## Computed band gap, effective electron mass and effective hole mass across crystals of space group I4/mmm

None of the values below were measured. The band gap, effective electron mass and effective hole mass of these 6 crystals of space group I4/mmm were calculated with r2SCAN+rVV10 in VASP. These values rest on structures that had already been relaxed with a different method, r2SCAN.

```
crystal     band gap (eV)  electron mass (mₑ)  hole mass (mₑ)
K5Sr2Bi3              0.4                0.12            0.42
YAl4N5                1.1                0.25            0.33
Sr4Sb2O               1.3                0.24            0.31
BaAg2S2               1.3                0.22            0.95
MgPb2SeS2             1.3                0.27            0.42
Cs2SiCl2F4            6.1                0.50            2.15
```

Looking at effective electron mass alone, Cs2SiCl2F4 leads with 0.50 mₑ, and K5Sr2Bi3 trails with 0.12 mₑ. Where the band gap is larger, the effective electron mass is mostly larger too. BaAg2S2 and YAl4N5 go against this tendency. BaAg2S2 has the larger band gap (1.3 eV against 1.1 eV), yet its effective electron mass is smaller than that of YAl4N5: 0.22 mₑ compared with 0.25 mₑ.